# Band gaps of crystals that contain oxygen

Calculations with PBE in PySCF 2.15.1 provide the band gaps of 7 crystals that contain oxygen, which are given in the table below. The geometries entering these calculations come from an earlier relaxation with LDA. The mean atomic mass follows from the formula and is therefore not a calculated result.

```
crystal                    band gap (eV)  mean atomic mass (u)
PbTiO3 (cubic perovskite)          1.418                  60.6
TiO2 (rutile)                      1.833                  26.6
ZrHfO4 (P-4m2)                     4.288                  55.6
SiO2 (rutile)                      5.515                  20.0
CO2 (rutile)                       0.910                  14.7
GeO2 (rutile)                      1.784                  34.9
SnO2 (rutile)                      1.036                  50.2
```

Of the crystals listed, SiO2 has the largest band gap, 5.515 eV, and CO2 the smallest, 0.910 eV. Knowing the band gap of a crystal in this table does not allow a reliable estimate of its mean atomic mass. The band gap does not change in one direction along the series CO2 0.910 eV, SiO2 5.515 eV, GeO2 1.784 eV, SnO2 1.036 eV, although only one element is replaced by the next one down its group. As is usual for PBE, the calculated band gaps are expected to be smaller than measured values.